For 14 crystals of space group C2, the band gap, effective electron mass and density were calculated with r2SCAN, using the unnamed plane-wave code. The results are collected in the following table. No calculation was needed for the mean atomic mass, which was obtained from the formula of each crystal.

```
crystal       mean atomic mass (u)  band gap (eV)  electron mass (mₑ)  density (g/cm³)
SiC3O8                          16            7.5                3.26             3.09
LaYSi2O7                        36            5.3                0.61             4.35
Ge2CO6                          28            4.6                0.52             4.21
Si3SnO8                         28            4.3                0.72             3.02
Li2TaNbO6                       38            4.3                2.02             5.30
TiSiO4                          23            4.1                2.52             2.21
SiGe2SnO8                       35            3.7                0.53             3.83
Sn2CO6                          38            2.0                0.34             5.33
Al2Ag2Se3S                      67            2.0                0.18             4.72
Sn3CO8                          41            1.8                0.34             5.61
Al2Ga4PN5                       36            1.4                0.21             4.85
ZnCu2SiSe2S2                    55            1.2                0.18             4.73
YSc3Al2N6                       30            0.9                0.34             4.55
La2TaNbS8                       67            0.9                0.57             4.74
```

Averaged over the 9 crystals that contain oxygen, the effective electron mass came to 1.21 mₑ, against 0.30 mₑ for the remaining crystals. As a tendency, the effective electron mass increased along with the band gap across the table.

One exception was Al2Ag2Se3S: its band gap was larger than that of La2TaNbS8 (2.0 eV against 0.9 eV), yet its effective electron mass, 0.18 mₑ, was smaller than the 0.57 mₑ of La2TaNbS8. Similarly, LaYSi2O7 showed a larger band gap than TiSiO4 (5.3 eV and 4.1 eV, respectively) and nevertheless an effective electron mass that was smaller (0.61 mₑ and 2.52 mₑ).